**Record of lattice parameter a and density for crystals of space group P3_221 that contain oxygen**

Runs in MACE with MACE-MPA-0 gave the lattice parameter a and density of the 6 crystals of space group P3_221 that contain oxygen listed in the table. Mean atomic mass was not a result of the runs. It was worked out from each formula.

| crystal | a (Å) | mean atomic mass (u) | density (g/cm³) |
|---|---|---|---|
| CO2 | 4.0718 | 15 | 3.3 |
| AlNO4 | 4.5055 | 17 | 2.8 |
| SiO2 | 5.0180 | 20 | 2.5 |
| TiO2 | 5.6976 | 27 | 2.2 |
| GeO2 | 5.1088 | 35 | 4.0 |
| HfO2 | 6.0333 | 70 | 5.1 |

The table showed a tendency for the mean atomic mass to be higher in crystals whose lattice parameter a was larger. TiO2 and GeO2 were one exception. Although TiO2 had the larger lattice parameter a (5.6976 Å, against 5.1088 Å for GeO2), its mean atomic mass of 27 u was lower than the 35 u of GeO2. The series CO2 4.0718 Å, SiO2 5.0180 Å, GeO2 5.1088 Å showed the lattice parameter a rising at each step down the group.